Minimum direct gap, density and minimum optical phonon frequency of crystals that contain lutetium

VASP 6.6.1 calculations with PBE give the minimum direct gap, density and minimum optical phonon frequency of the 7 crystals that contain lutetium listed here.

```
crystal         minimum direct gap (eV)  density (g/cm³)  min. optical phonon at Γ (cm⁻¹)
NaLuO2 (R-3m)                       3.6            7.036                            124.0
NaLuS2 (R-3m)                       3.2            4.934                            112.8
NaLuSe2 (R-3m)                      2.9            5.872                            102.5
CsLuS2 (R-3m)                       2.8            5.458                             53.0
LuTaO4 (Cmmm)                       2.6            8.972                            -93.4
RbLuSe2 (R-3m)                      2.6            5.798                             63.1
KLuTeS (R3m)                        2.1            5.233                             84.9
```

Crystals with a higher minimum optical phonon frequency mostly have a larger minimum direct gap as well. The trend does not hold for KLuTeS and CsLuS2: with a higher minimum optical phonon frequency (84.9 cm⁻¹ against 53.0 cm⁻¹), KLuTeS has a smaller minimum direct gap (2.1 eV against 2.8 eV).

In the series NaLuO2 124.0 cm⁻¹, NaLuS2 112.8 cm⁻¹, NaLuSe2 102.5 cm⁻¹, the minimum optical phonon frequency decreases steadily. Crystals that contain sodium (3 in total) average 113.1 cm⁻¹ in minimum optical phonon frequency, the others 26.9 cm⁻¹. Negative entries in the phonon table denote imaginary frequencies and indicate that the structure is unstable in this form.